For 10 crystals that contain germanium, the band gaps were calculated with PBE0@PBE, using GPAW, and the results are collected in the following table. The geometries were not optimised in this step, having previously been relaxed with PBEsol. Unlike the other quantities, the mean atomic mass is not calculated but derived from the chemical formula.

```
crystal	band gap (eV)	mean atomic mass (u)
MgGeO3 (Cm)	2.75	29
ZrSi4GeSn2O16 (Fmmm)	5.05	32
HfSi2GeO8 (Pm)	4.60	36
ZrGeO4 (P-4m2)	3.26	38
Zr3GeO8 (I-42m)	6.82	40
SiGe (Ama2)	1.63	50
SiGe (zinc blende)	1.69	50
HfGeO4 (P-42_1m)	5.11	53
ZrGePb2O6 (Amm2)	4.39	67
Hf2GePbO6 (P4/mmm)	3.84	73
```

- The band gap ranges from 1.63 eV for SiGe (Ama2) to 6.82 eV for Zr3GeO8.
- The table offers no clear connection between the mean atomic mass of a crystal and its band gap.
- The mean band gap is 4.88 eV among the 4 crystals that contain zirconium and 3.27 eV among those that do not.